### A table of maximum zone-centre phonon frequency without LO shift, shear modulus and elastic constant C33 for crystals that contain silicon

Below are the maximum zone-centre phonon frequency without LO shift, shear modulus and elastic constant C33 of 16 crystals that contain silicon. Each value comes from a PET-OMAD-S calculation carried out in UPET.

\begin{tabular}{lrrrr}
\hline
crystal & structure & max. phonon at Γ, no LO shift (cm⁻¹) & shear modulus (GPa) & C33 (GPa) \\
\hline
SiSn3Pb6 & R3m & 263.4 & 12.1 & 59.2 \\
Zr3Mo3Si2 & R32 & 298.9 & 79.7 & 264.3 \\
CaMgSi & P4/nmm & 310.0 & 37.8 & 92.0 \\
Si3Sb4 & P6\_3/m & 333.7 & 9.7 & 52.0 \\
SiGe2Pb & R3m & 353.1 & 19.6 & 89.8 \\
Lu2Sc2Si3 & P-6m2 & 362.0 & 15.6 & 85.4 \\
MgSiAs2 & I-42d & 384.9 & 23.3 & 64.3 \\
ZnCu2SiSe4 & I-42m & 399.5 & 28.9 & 95.0 \\
Ru4Si3Pb & R3 & 401.9 & 76.0 & 266.7 \\
Ta2Si & I4/mcm & 409.4 & 91.0 & 263.9 \\
Si4GeSn & I-4m2 & 458.2 & 37.2 & 108.8 \\
Si5Ge & P3m1 & 494.7 & 48.8 & 165.1 \\
Si6SnC & R3m & 580.2 & 50.6 & 164.2 \\
Hf2Si4Ge3C3 & P3m1 & 709.2 & 30.5 & 138.2 \\
Mo2Si5C7 & R3m & 864.5 & 102.5 & 479.4 \\
Si7GeC8 & P3m1 & 892.3 & 171.3 & 513.0 \\
\hline
\end{tabular}

At 892.3 cm⁻¹, the maximum zone-centre phonon frequency without LO shift of Si7GeC8 is the highest in the table. At the other end stands SiSn3Pb6, whose maximum zone-centre phonon frequency without LO shift of 263.4 cm⁻¹ is the lowest. Crystals with a higher elastic constant C33 tend to have a higher maximum zone-centre phonon frequency without LO shift as well. Zr3Mo3Si2 and ZnCu2SiSe4 provide a counterexample. The elastic constant C33 of Zr3Mo3Si2 is higher (264.3 GPa against 95.0 GPa), but the maximum zone-centre phonon frequency without LO shift of Zr3Mo3Si2 is lower (298.9 cm⁻¹ against 399.5 cm⁻¹). The same departure appears when Ru4Si3Pb is set against Hf2Si4Ge3C3, since Ru4Si3Pb has the higher elastic constant C33 of the two (266.7 GPa versus 138.2 GPa) while its maximum zone-centre phonon frequency without LO shift is lower, at 401.9 cm⁻¹ as opposed to 709.2 cm⁻¹. The mean maximum zone-centre phonon frequency without LO shift is 761.5 cm⁻¹ for the 4 crystals that contain carbon and 372.5 cm⁻¹ for those that do not.